Crystals that contain magnesium, calculated bulk modulus, volume per atom, density and transverse speed of sound

We calculated the bulk modulus, volume per atom, density and transverse speed of sound of 15 crystals that contain magnesium with SevenNet-l3i5+D3(BJ), using SevenNet. The results are collected in the table.

| crystal | bulk modulus (GPa) | volume per atom (Å³) | density (g/cm³) | transverse speed of sound (km/s) |
|---|---|---|---|---|
| Mg3Bi2S2Cl8 (C2/m) | 31 | 24.554 | 3.781 | 1.672 |
| MgHgS2 (P3m1) | 54 | 24.098 | 4.979 | 1.725 |
| Mg3Cd3Se5S (P3m1) | 50 | 26.786 | 4.324 | 1.820 |
| Mg3Sb2 (P-3m1) | 47 | 25.491 | 4.123 | 1.875 |
| Mg3As2 (P-3m1) | 60 | 20.538 | 3.602 | 2.566 |
| MgZnCdO3 (P2_1/m) | 149 | 10.844 | 6.383 | 2.997 |
| MgCdSn2O6 (R3) | 139 | 12.311 | 6.341 | 3.030 |
| Mg3ZnSi2Sn2O12 (P1) | 104 | 11.285 | 4.590 | 3.170 |
| MgZnF4 (I4_1md) | 99 | 11.526 | 3.978 | 3.208 |
| Mg2In2O5 (C2/m) | 121 | 11.991 | 5.512 | 3.296 |
| Mg2Ga2O5 (P2_1/m) | 106 | 12.019 | 4.115 | 3.388 |
| SrMgO2 (P4/mmm) | 110 | 13.875 | 4.306 | 3.946 |
| SrMg3O4 (Pm-3m) | 117 | 11.891 | 3.919 | 4.624 |
| Mg4ZnO5 (Immm) | 156 | 9.445 | 4.265 | 4.814 |
| MgSiO3 (R3c) | 224 | 8.430 | 3.955 | 5.612 |

The transverse speed of sound ranged from 1.672 km/s for Mg3Bi2S2Cl8 to 5.612 km/s for MgSiO3. Crystals with a higher bulk modulus mostly had a higher transverse speed of sound as well, though not in every case. An exception to this was found in MgZnCdO3 compared with Mg2Ga2O5: 149 GPa against 106 GPa for the bulk modulus, which is higher for MgZnCdO3, but 2.997 km/s against 3.388 km/s for the transverse speed of sound, which is lower for MgZnCdO3.